For 10 point defects in crystals that contain selenium, the substitution energy, distance to the site's neighbours and change in volume per atom were calculated with HSE06, using the unnamed code, and are collected in the table below.

```
crystal	crystal structure	defect	substitution energy (eV)	mean distance to neighbours (Å)	change in volume (%)
InAg2BSe4	I-4	Ga-doped, cell of 32 atoms	-0.101	2.449	-1.6
Zn3Cd2Se4S	R3m	Mg-doped, cell of 40 atoms	-1.490	2.491	-0.6
SrAgBiSe3	P2_1/m	Sb-doped, cell of 24 atoms	0.485	2.922	-0.3
Ag2HgSnTe2Se2	Fmm2	Cd-doped, cell of 32 atoms	-0.739	2.781	-0.1
CdHg2Se2S	Cmc2_1	As-doped, cell of 36 atoms	2.005	2.589	0.5
CdSe	rock salt	Hg-doped, cell of 32 atoms	0.952	2.890	1.4
In2CuAsSe2	I-4m2	Sb-doped, cell of 30 atoms	1.844	2.677	1.5
CuAgHgSiSe4	I-4	Bi-doped, cell of 32 atoms	1.199	2.848	2.0
BaScCuSe3	Cmcm	I-doped, cell of 36 atoms	1.977	2.862	2.0
InAgSe2O8	C2/m	S-doped, cell of 48 atoms	1.495	2.106	3.6
```

There is a general trend in the table. When the change in volume per atom is larger, the substitution energy is in most cases higher as well. Compare Bi-doped CuAgHgSiSe4 with As-doped CdHg2Se2S: the change in volume per atom is larger for Bi-doped CuAgHgSiSe4 (2.0 %) than for As-doped CdHg2Se2S (0.5 %), while the substitution energy of Bi-doped CuAgHgSiSe4 (1.199 eV) is lower than that of As-doped CdHg2Se2S (2.005 eV). This is an exception to the tendency. No crystal in the table has a substitution energy above that of As-doped CdHg2Se2S, which is 2.005 eV, and none has one below that of Mg-doped Zn3Cd2Se4S, which is −1.490 eV. A mean substitution energy of 1.673 eV is found for the 3 crystals that contain copper, against 0.372 eV for the remaining ones.

The defects are neutral, and their energies are for atoms exchanged with the pure elements.